Crystals of space group C222: calculated transverse speed of sound and formation energy

I ran PET-OMat-S calculations in UPET for 8 crystals of space group C222 and collected their transverse speed of sound and formation energy in the table below.

```
crystal       transverse speed of sound (km/s)  formation energy (eV/atom)
Cr2WSi6                                   4.45                     −0.2942
Ta2NbGe6                                  3.04                     −0.2693
Co2NiCu2Ru3                               2.93                      0.2161
Si11Sn                                    2.86                      0.3436
Lu2FeNi3B4C2                              2.73                     −0.5071
NiCu2Ru3Mo2                               2.49                      0.1489
NiPdSn8                                   1.59                     −0.1760
NiCuSn8                                   1.54                     −0.0525
```

I find the highest formation energy for Si11Sn, 0.3436 eV/atom, and the lowest formation energy for Lu2FeNi3B4C2, −0.5071 eV/atom. Knowing the formation energy of a crystal in this set tells me little about its transverse speed of sound. I split the table into the 3 crystals that contain copper and the remainder. The mean formation energy is 0.1042 eV/atom in the first group and −0.1806 eV/atom in the second.